The electron affinity, ionisation energy and band gap of films with (100) faces

The table below lists the electron affinity, ionisation energy and band gap of 13 films with (100) faces, as calculated with r2SCAN in VASP 6.6.1. The structures used here had previously been relaxed with PBEsol.

| crystal | crystal structure | film | electron affinity (eV) | ionisation energy (eV) | band gap (eV) |
|---|---|---|---|---|---|
| SiGeO4(100) | P-42_1m | 8.6 Å | 5.2 | 8.89 | 3.7 |
| KLaTiO4(100) | P4/nmm | 7.6 Å | 1.4 | 4.79 | 3.3 |
| Cs2SnBrCl5(100) | I4mm | 11.1 Å | 4.5 | 7.33 | 2.9 |
| Ag2S(100) | Cmcm | 9.3 Å | 4.0 | 5.80 | 1.8 |
| Al2GaAs3(100) | I-4m2 | 8.0 Å | 4.1 | 5.52 | 1.4 |
| Zn3Hg2Te5(100) | I-4m2 | 8.8 Å | 3.9 | 5.14 | 1.3 |
| Si3Sn(100) | Pmma | 7.9 Å, H-capped | 3.7 | 4.80 | 1.2 |
| YAgTe2(100) | P-42_1m | 3.5 Å | 4.1 | 5.20 | 1.1 |
| Al3As2P(100) | I-4m2 | 9.9 Å | 4.6 | 5.70 | 1.1 |
| YScInN3(100) | C2/m | 9.8 Å | 2.2 | 3.32 | 1.1 |
| NaBiS2(100) | Fdd2 | 9.9 Å | 3.8 | 4.88 | 1.1 |
| Al4GaSb5(100) | Imm2 | 8.7 Å | 4.1 | 5.02 | 0.9 |
| AlGaInBiSb4(100) | I-4 | 6.4 Å | 4.1 | 4.96 | 0.8 |

The ionisation energy ranged from 3.32 eV for YScInN3(100) to 8.89 eV for SiGeO4(100). A larger electron affinity was usually found in the crystals whose ionisation energy was higher. This tendency did not hold for Ag2S(100) and YAgTe2(100). Although Ag2S(100) had the higher ionisation energy (5.80 eV against 5.20 eV), its electron affinity of 4.0 eV was smaller than the 4.1 eV of YAgTe2(100). In the comparison of Zn3Hg2Te5(100) with AlGaInBiSb4(100), the tendency did not hold either. Zn3Hg2Te5(100) reached the higher ionisation energy of the two (5.14 eV versus 4.96 eV), yet its electron affinity (3.9 eV) was smaller than that of AlGaInBiSb4(100) (4.1 eV). For KLaTiO4(100) and Si3Sn(100), the ionisation energy was close (4.79 eV and 4.80 eV), whereas the electron affinity was not: 1.4 eV for KLaTiO4(100) and 3.7 eV for Si3Sn(100).